The table below lists the degree of spin polarisation near the Fermi level and density of states near the Fermi level of 12 crystals that contain oxygen, all of which were calculated with WC in GPAW. The geometries entering these calculations come from an earlier relaxation with PBEsol.

```
crystal                   degree of spin polarisation (%)  DOS within 0.2 eV of the Fermi level (states/eV per atom)
Ti2MnFeO6 (R3)                                      92.75                                                       0.40
V2SeO2 (I4_1md)                                     35.19                                                       0.80
MoTeO4 (Cmmm)                                       74.06                                                       0.30
LaVO3 (cubic perovskite)                            22.61                                                       0.56
LaFeO3 (R-3c)                                       64.71                                                       0.55
LiNiO2 (R-3m)                                       99.98                                                       0.59
LaRuBi2O6 (R3)                                      93.82                                                       0.47
LiFeO2 (I4_1/amd)                                   50.84                                                       0.66
Fe2O3 (R-3c)                                        99.46                                                       0.77
LuVO3 (cubic perovskite)                            19.39                                                       0.53
BiFeO3 (R3c)                                        64.23                                                       0.61
ScTi2FeO6 (R3)                                      99.20                                                       0.37
```

We see no clear relation between the degree of spin polarisation near the Fermi level and the density of states near the Fermi level in this table. Fe2O3 and ScTi2FeO6 have almost the same degree of spin polarisation near the Fermi level (99.46 % and 99.20 %), yet their density of states near the Fermi level differs clearly, at 0.77 states/eV per atom and 0.37 states/eV per atom.